Calculated values of the surface energy and mean nearest-neighbour distance for 9 films with (001) faces are summarized below. The calculations used MACE-MPA-0 as implemented in MACE 0.3.16.

| crystal | crystal structure | film | surface energy (J/m²) | mean nearest-neighbour distance (Å) |
|---|---|---|---|---|
| TiO2(001) | P2_1/c | 12.3 Å | 0.41 | 1.8583 |
| LaNbO4(001) | I4_1/a | 11.7 Å | 0.68 | 1.9811 |
| SrMgO2(001) | Pnma | 5.7 Å | 0.97 | 2.0346 |
| Al6Ni5Pd(001) | C2/m | 12.3 Å | 1.53 | 2.4859 |
| WMo2Si6(001) | Immm | 4.8 Å | 2.43 | 2.5154 |
| In2Ni3Bi2(001) | C2/m | 10.5 Å | 0.55 | 2.5975 |
| IrRu(001) | Pmmn | 19.0 Å | 3.54 | 2.6527 |
| W2Mo(001) | I4/mmm | 14.2 Å | 3.99 | 2.7199 |
| NbPt2(001) | Immm | 16.9 Å | 2.01 | 2.8181 |

Of all entries, NbPt2(001) shows the largest mean nearest-neighbour distance and TiO2(001) the smallest, at 2.8181 Å and 1.8583 Å respectively. In general, the mean nearest-neighbour distance is larger where the surface energy is higher, with some exceptions. Compared with In2Ni3Bi2(001), SrMgO2(001) has a higher surface energy (0.97 J/m² versus 0.55 J/m²) but a mean nearest-neighbour distance that is smaller (2.0346 Å versus 2.5975 Å), contrary to the general tendency.